For 10 indium-doped crystals that contain arsenic, the substitution energy and gap between filled and empty levels were calculated with PBEsol, using Quantum ESPRESSO 7.5. The results are collected in the table that follows.

| crystal | crystal structure | defect | substitution energy (eV) | gap between filled and empty levels (eV) |
|---|---|---|---|---|
| Ga6As5P | P3m1 | In-doped, cell of 36 atoms | 0.24 | 0.549 |
| CdAs2 | I4_122 | In-doped, cell of 24 atoms | 0.18 | 0.000 |
| MgGeAs2 | I-42d | In-doped, cell of 32 atoms | 0.49 | 0.000 |
| Ga2AsP | P3m1 | In-doped, cell of 36 atoms | 0.50 | 0.535 |
| Ga6Sb5As | Pmm2 | In-doped, cell of 24 atoms | 0.21 | 0.000 |
| ZnSiAs2 | I-42d | In-doped, cell of 32 atoms | 1.12 | 0.000 |
| AlGa2Sb2As | P2_1 | In-doped, cell of 24 atoms | 0.27 | 0.000 |
| Al5GaAs6 | P3m1 | In-doped, cell of 48 atoms | 0.35 | 1.095 |
| AlGaAsP | P3m1 | In-doped, cell of 32 atoms | 0.55 | 0.991 |
| Ga3AlAs4 | Pmm2 | In-doped, cell of 32 atoms | 0.35 | 0.582 |

The highest substitution energy in the table belongs to In-doped ZnSiAs2 (1.12 eV), the lowest to In-doped CdAs2 (0.18 eV). Within this set, gap between filled and empty levels and substitution energy vary without an evident link. The 7 crystals that contain gallium have a mean substitution energy of 0.35 eV, the others one of 0.60 eV.

These energies describe neutral defects, where atoms are exchanged with the pure elements.